Table of Young's modulus and density for crystals that contain antimony

The table lists the Young's modulus and density of 10 crystals that contain antimony, calculated with PET-OMAD-S in UPET 0.3.1. The mean atomic mass given for each crystal follows from its formula alone.

| crystal | mean atomic mass (u) | Young's modulus (GPa) | density (g/cm³) |
|---|---|---|---|
| NaCdSb (P4/nmm) | 85.72 | 32.17 | 5.28 |
| In7Sb5As2 (R3m) | 111.60 | 54.08 | 5.66 |
| AlIn5Sb4As2 (Cm) | 103.16 | 54.81 | 5.47 |
| Sb4AsPS4 (Cm) | 72.12 | 55.28 | 5.24 |
| Al2In2SbAs3 (Fmm2) | 78.77 | 71.32 | 4.87 |
| Ca4In4SbAs3 (R3m) | 80.51 | 73.42 | 4.85 |
| Al3Ga5InSb3As6 (P31m) | 75.51 | 77.78 | 4.97 |
| Al3Ga3Sb2As2P2 (Pm) | 62.12 | 84.37 | 4.34 |
| Al2Ga2SbAs3 (Fmm2) | 67.49 | 88.50 | 4.63 |
| Ti5AlSb2 (I4/mcm) | 63.73 | 155.81 | 6.10 |

Ti5AlSb2 has the highest Young's modulus in the table, at 155.81 GPa, while NaCdSb has the lowest, at 32.17 GPa. As a rule, though not always, a higher Young's modulus comes with a lower mean atomic mass. Ca4In4SbAs3 does not follow this pattern: its Young's modulus is higher than that of Sb4AsPS4 (73.42 GPa against 55.28 GPa), yet its mean atomic mass is higher (80.51 u against 72.12 u). Averaged over the 6 crystals that contain aluminium, the Young's modulus is 88.77 GPa, compared with 53.74 GPa for the others.